Using PBEsol calculations run in GPAW, the outward shift of the neighbours, maximum gap near the Fermi level and maximum shift of a host atom were determined for 8 point defects in crystals that contain arsenic. The results are shown below.

```
crystal    crystal structure                                             defect  mean outward shift of neighbours (Å)  max. gap near the Fermi level (eV)  max. shift of a host atom (Å)
Al3Ga2As5                R3m  Al-on-Ga antisite (site 1 of 2), cell of 30 atoms                                 −0.01                               1.084                           0.01
AlIn2As2P               Imm2                As-on-In antisite, cell of 30 atoms                                 −0.02                               0.525                           0.06
FeAsCl                Pmn2_1                Fe-on-As antisite, cell of 24 atoms                                 −0.05                               0.312                           0.09
Al2Ga3As5                R3m         Al vacancy (site 1 of 2), cell of 29 atoms                                 −0.25                               0.261                           0.30
Al2SbAs                   Cm         Al vacancy (site 5 of 6), cell of 23 atoms                                 −0.26                               0.263                           0.48
MgSiAs2O8               Amm2          O vacancy (site 3 of 4), cell of 23 atoms                                 −0.05                               2.160                           0.60
Al5Ga2As7                 C2         As vacancy (site 2 of 4), cell of 27 atoms                                 −0.27                               0.544                           0.69
Al2AsP                 P-4m2          P vacancy (site 1 of 2), cell of 23 atoms                                 −0.11                               0.647                           0.84
```

Of the crystals listed, the P vacancy in Al2AsP has the largest maximum shift of a host atom (0.84 Å), while the smallest maximum shift of a host atom belongs to the Al-on-Ga antisite in Al3Ga2As5 (0.01 Å). Sorting the crystals by maximum shift of a host atom reveals a general tendency for the outward shift of the neighbours to be smaller where the maximum shift of a host atom is larger. A counterexample is provided by the O vacancy in MgSiAs2O8, whose maximum shift of a host atom of 0.60 Å is larger than the 0.30 Å of the Al vacancy in Al2Ga3As5, while its outward shift of the neighbours of −0.05 Å is larger than that of the Al vacancy in Al2Ga3As5, which is −0.25 Å.